Using SIESTA at the PBEsol level, we calculated the ionisation energy, minimum direct gap and electron affinity of 6 films that contain oxygen. The values are listed below. The crystal structures had been relaxed with HSE06 before these calculations were carried out.

| crystal | crystal structure | film | ionisation energy (eV) | minimum direct gap (eV) | electron affinity (eV) |
|---|---|---|---|---|---|
| LaNbO4(101) | I4_1/a | 9.7 Å | 5.17 | 4.2 | 1.0 |
| TiZnO3(10-11) | R-3 | 4.2 Å | 6.18 | 3.3 | 3.1 |
| Sr3Al2O6(101) | I4/mmm | 7.4 Å | 4.44 | 3.2 | 1.9 |
| SrSnO3(001) | Pnma | 11.4 Å | 5.68 | 1.3 | 4.4 |
| LaZnPO(100) | P4/nmm | 6.0 Å | 3.67 | 0.9 | 2.9 |
| AlWO4(110) | C2/m | 14.5 Å | 5.35 | 0.8 | 4.6 |

The minimum direct gap and the electron affinity broadly move in opposite directions. A crystal with a larger minimum direct gap will usually have a smaller electron affinity, though not always. The trend does not hold everywhere. Compare TiZnO3(10-11) and Sr3Al2O6(101), with a minimum direct gap of 3.3 eV and 3.2 eV respectively. Although TiZnO3(10-11) has the larger minimum direct gap, its electron affinity of 3.1 eV is larger than the 1.9 eV found for Sr3Al2O6(101). LaNbO4(101) has the largest minimum direct gap in the table, at 4.2 eV, whereas the smallest minimum direct gap belongs to AlWO4(110), at 0.8 eV.